For 13 films with (11-20) faces, the electron affinity, ionisation energy and minimum direct gap come from calculations with r2SCAN in VASP 6.6.1. The table collects them. The crystal structures were relaxed beforehand with another method, PBE.

```
crystal,crystal structure,film,electron affinity (eV),ionisation energy (eV),minimum direct gap (eV)
BaSnF6(11-20),R-3,7.6 Å,3.8,9.9,6.06
LiAlO2(11-20),R-3m,8.5 Å,2.0,6.2,4.19
AlN(11-20),wurtzite,9.4 Å,2.6,6.1,3.47
AlInP2(11-20),–,"8 Å, P at the surface",4.0,5.8,2.08
Cd5Te4S(11-20),R3m,9.2 Å,3.9,5.7,1.75
Hg2TeSe(11-20),P3m1,9.1 Å,4.6,5.5,0.95
CsRbI2(11-20),–,"11 Å, Rb at the surface",1.4,5.5,4.09
InAlN2(11-20),P3m1,5.0 Å,4.3,5.3,0.97
Al2CS(11-20),P3m1,6.9 Å,3.2,5.0,1.94
MgSiN2(11-20),P3m1,7.8 Å,2.9,5.0,2.08
ScTlS2(11-20),P6_3/mmc,7.6 Å,2.8,4.9,2.13
GeTe(11-20),R3m,12.7 Å,4.1,4.9,0.85
SnPb2SeS2(11-20),P3m1,4.3 Å,3.2,4.8,1.81
```

Hg2TeSe(11-20) has the largest electron affinity in the table, 4.6 eV. CsRbI2(11-20) has the smallest, 1.4 eV. Crystals with a larger minimum direct gap mostly have a smaller electron affinity.

BaSnF6(11-20) and ScTlS2(11-20) go against this. BaSnF6(11-20) has a larger minimum direct gap (6.06 eV against 2.13 eV), yet its electron affinity is larger (3.8 eV against 2.8 eV). The mean electron affinity is 4.2 eV for the 3 crystals that contain tellurium, and 3.0 eV for the others.